Results for crystals that contain niobium: formation energy and volume per atom

I computed the formation energy and volume per atom for 8 crystals that contain niobium with OFR2, using VASP, and collect the results in the following table.

\begin{tabular}{lrr}
\hline
crystal & formation energy (eV/atom) & volume per atom (Å³) \\
\hline
ZrTaNb2N4 (P3m1) & -1.4938 & 10.849 \\
ZrNb2VN4 (P3m1) & -1.4366 & 10.364 \\
Nb4CN3 (Fmm2) & -1.1641 & 10.902 \\
HfNbSi (Ima2) & -0.6789 & 17.022 \\
Nb7W (I4/mmm) & -0.0165 & 17.367 \\
Nb7V (I4/mmm) & 0.0240 & 17.125 \\
Nb2Cr3Mo (R-3m) & 0.0501 & 14.348 \\
TaNb (R-3m) & 0.1156 & 18.232 \\
\hline
\end{tabular}

The volume per atom is largest for TaNb, with 18.232 Å³, and smallest for ZrNb2VN4, with 10.364 Å³. Crystals with a larger volume per atom mostly have a higher formation energy as well. One counterexample is Nb7W compared with Nb2Cr3Mo. Its volume per atom is larger (17.367 Å³ versus 14.348 Å³), while its formation energy is lower (-0.0165 eV/atom versus 0.0501 eV/atom). The mean volume per atom is 10.705 Å³ among the 3 crystals that contain nitrogen and 16.819 Å³ among the others. Although HfNbSi and Nb7V have nearly equal volumes per atom, 17.022 Å³ and 17.125 Å³, their formation energies of -0.6789 eV/atom and 0.0240 eV/atom are clearly different.